Change in volume per atom and density of states near the Fermi level of point defects in crystals that contain copper

We collect here the change in volume per atom and density of states near the Fermi level of 9 point defects in crystals that contain copper. Each value was computed with PBE using CP2K.

| crystal | crystal structure | defect | change in volume (%) | DOS within 0.4 eV of the Fermi level (states/eV per atom) |
|---|---|---|---|---|
| Al6Cu2Ru | Cmmm | 4.17% Pb | 2.040 | 0.441 |
| AlCuRu2 | Pmn2_1 | 25% Ge | 0.385 | 1.014 |
| Al2Cu | antifluorite | 12.5% Co | −0.708 | 0.350 |
| CuAgPt | P3m1 | 25% Au | 1.613 | 0.420 |
| Al6Cu2Pt | P-3m1 | 16.7% Si | −2.178 | 0.291 |
| Cu3SbSe4 | I-42m | Si-doped, cell of 32 atoms | −2.715 | 0.458 |
| Al4CuPt | I422 | 25% In | 8.007 | 0.375 |
| ZrCuSiAs | P4/nmm | 25% Ga | 0.656 | 0.217 |
| Ti2CuS4 | spinel | Al-doped, cell of 28 atoms | 0.852 | 0.579 |

Knowing the change in volume per atom of a crystal in this table says little about its density of states near the Fermi level. Of the crystals listed, AlCuRu2 with 25% Ge has the highest density of states near the Fermi level, at 1.014 states/eV per atom. The lowest density of states near the Fermi level belongs to ZrCuSiAs with 25% Ga, at 0.217 states/eV per atom.